**Comparing band gap, density and shear modulus in crystals of space group Pm**

What the table holds is the band gap, density and shear modulus of 9 crystals of space group Pm, and every value comes from a PBEsol calculation run in the unnamed plane-wave code.

```
crystal,band gap (eV),density (g/cm³),shear modulus (GPa)
PdPt3TeSe3,0.000,9.8,18
Al2Ga4SbN5,0.000,5.5,67
Si5GeSnC5,0.000,4.3,105
Si5Ge3SnC3,0.000,4.4,61
Zn2CdHgSe4,0.168,6.2,20
Si2GeSn3N8,1.314,5.2,52
YScAlGaN4,1.783,4.5,40
ZrTi2Pb3O9,2.030,8.0,36
LaLuY2O6,3.942,7.1,43
```

As a rough rule in this table, a higher shear modulus goes along with a lower density, with some exceptions. Take Al2Ga4SbN5 and YScAlGaN4, though. The shear modulus of Al2Ga4SbN5 is higher, 67 GPa to 40 GPa, but its density, at 5.5 g/cm³, is higher than the 4.5 g/cm³ of YScAlGaN4. Here's one grouping: 3 crystals that contain germanium, with a mean shear modulus of 73 GPa, and the others, with a mean of 37 GPa. Of all the crystals here, Si5GeSnC5 gives the highest shear modulus, 105 GPa, and PdPt3TeSe3 the lowest shear modulus, 18 GPa.